## Density, density of states near the Fermi level, degree of spin polarisation near the Fermi level and net spin moment per atom of crystals of two elements

For 12 crystals of two elements, the density, density of states near the Fermi level, degree of spin polarisation near the Fermi level and net spin moment per atom were calculated with OFR2 in VASP and are given in the table.

| crystal | structure | density (g/cm³) | DOS within 0.2 eV of the Fermi level (states/eV per atom) | degree of spin polarisation (%) | net moment per atom (μB) |
|---|---|---|---|---|---|
| TiN | WC type | 5.3 | 0.5 | 43 | 0.340 |
| InFe | P6/mmm | 8.0 | 0.5 | 34 | 1.017 |
| FeNi | P4/mmm | 8.8 | 0.6 | 43 | 1.625 |
| Mn2N | P-31m | 7.1 | 0.6 | 12 | 1.445 |
| Fe3Sn | Cu3Au type | 8.9 | 0.7 | 9 | 1.768 |
| FeSn | P6/mmm | 8.3 | 0.7 | 13 | 1.006 |
| MnNi | CsCl type | 7.9 | 0.7 | 58 | 2.228 |
| FeSb | P6/mmm | 8.2 | 0.8 | 34 | 1.169 |
| VAu3 | Cu3Au type | 15.9 | 0.8 | 44 | 0.858 |
| Fe3Pt | Cu3Au type | 11.9 | 1.1 | 64 | 2.157 |
| VRh | CsCl type | 9.3 | 1.3 | 66 | 0.906 |
| V3Cu | Pm-3n | 7.1 | 1.4 | 29 | 0.283 |

MnNi has the largest net spin moment per atom in the set, 2.228 μB, while V3Cu has the smallest net spin moment per atom, 0.283 μB. In this set, the net spin moment per atom does not follow the density in any clear way. InFe and MnNi have nearly the same density (8.0 g/cm³ and 7.9 g/cm³) but clearly different net spin moments per atom (1.017 μB and 2.228 μB). The 3 crystals that contain vanadium have a mean net spin moment per atom of 0.682 μB. The others have a mean net spin moment per atom of 1.417 μB.